Comparing mean nearest-neighbour distance, density of states near the Fermi level and work function across films that contain aluminium

The table below lists the mean nearest-neighbour distance, density of states near the Fermi level and work function of 10 films that contain aluminium, all calculated with PBEsol in GPAW.

```
crystal            crystal structure                     film  mean nearest-neighbour distance (Å)  DOS within 0.2 eV of the Fermi level (states/eV per atom)  work function (eV)
Al6In(100)                      C2/m                   14.2 Å                                2.790                                                       0.44               4.032
Ti3Al2(11-20)                      –   7 Å, Al at the surface                                2.762                                                       0.93               4.260
ZnAl2(10-10)               CdI2 type                   14.5 Å                                2.704                                                       0.33               4.245
NbAl3(100)                    I4/mmm                    7.6 Å                                2.687                                                       0.61               4.394
Li2AlGa2As(11-20)               P3m1                    6.4 Å                                2.644                                                       0.37               4.232
Al4NiCu(001)                       –  13 Å, Ni at the surface                                2.528                                                       0.43               4.437
AlNi3(111)                Cu3Au type                    6.1 Å                                2.456                                                       1.03               4.927
Al3NiPt(11-20)                  P3m1                    6.2 Å                                2.452                                                       0.39               4.715
VAlFeCo(110)                   F-43m                    8.0 Å                                2.358                                                       0.81               4.769
AlB2(10-11)                   P6/mmm                   10.2 Å                                1.897                                                       0.10               4.355
```

- Most of the time, the crystals whose mean nearest-neighbour distance is larger are the ones whose work function is smaller.
- This does not hold for AlNi3(111) and AlB2(10-11), though: the mean nearest-neighbour distance of AlNi3(111) is larger (2.456 Å compared with 1.897 Å), yet its work function is larger than that of AlB2(10-11) (4.927 eV compared with 4.355 eV).
- Al6In(100) comes out with the largest mean nearest-neighbour distance in the table, 2.790 Å, while AlB2(10-11) has the smallest, 1.897 Å.